### Films that contain iron: calculated work function, maximum atomic spin moment and density of states near the Fermi level

Calculations with r2SCAN, run in the unnamed code, gave the work function, maximum atomic spin moment and density of states near the Fermi level of 11 films that contain iron, which are listed in the table.

\begin{tabular}{lrrrrr}
\hline
crystal & crystal structure & film & work function (eV) & max. spin moment of an atom (μB) & DOS within 0.2 eV of the Fermi level (states/eV per atom) \\
\hline
Sr2FeCuSO3(100) & P4/nmm & 9.6 Å & 3.3 & 3.91 & 0.10 \\
Fe2Co3Ge(10-10) & P-3m1 & 10.3 Å & 4.4 & 3.27 & 0.35 \\
Zr3FeCo2B3C3(100) & – & 10 Å, Fe at the surface & 4.1 & 2.66 & 0.40 \\
FeSn(10-11) & P6/mmm & 11.5 Å & 4.4 & 2.90 & 0.46 \\
AlFe4Si2(001) & – & 10 Å, Si at the surface & 4.5 & 2.56 & 0.50 \\
GaFe3(311) & Cu3Au type & 5.4 Å & 4.3 & 3.02 & 0.61 \\
Fe2Co3Pt(100) & – & 8 Å, Pt at the surface & 4.8 & 3.06 & 0.69 \\
FeCo8Ni3(10-10) & P-31m & 11.1 Å & 4.5 & 2.89 & 0.80 \\
Fe2Co3Pt15(111) & – & 11 Å, Fe at the surface & 5.4 & 3.55 & 0.83 \\
Fe2Ag3(001) & – & 10 Å, Fe at the surface & 4.3 & 3.31 & 0.83 \\
Fe2Co3(0001) & – & 10 Å, Fe at the surface & 5.1 & 2.90 & 0.99 \\
\hline
\end{tabular}

The highest density of states near the Fermi level in the table was found for Fe2Co3(0001) (0.99 states/eV per atom), the lowest density of states near the Fermi level for Sr2FeCuSO3(100) (0.10 states/eV per atom). On the whole, the density of states near the Fermi level was higher where the work function was larger, although the tendency was not strict. The tendency did not hold for AlFe4Si2(001) and Fe2Ag3(001). Although the work function of AlFe4Si2(001) was larger (4.5 eV, compared with 4.3 eV), its density of states near the Fermi level came out lower (0.50 states/eV per atom, compared with 0.83 states/eV per atom).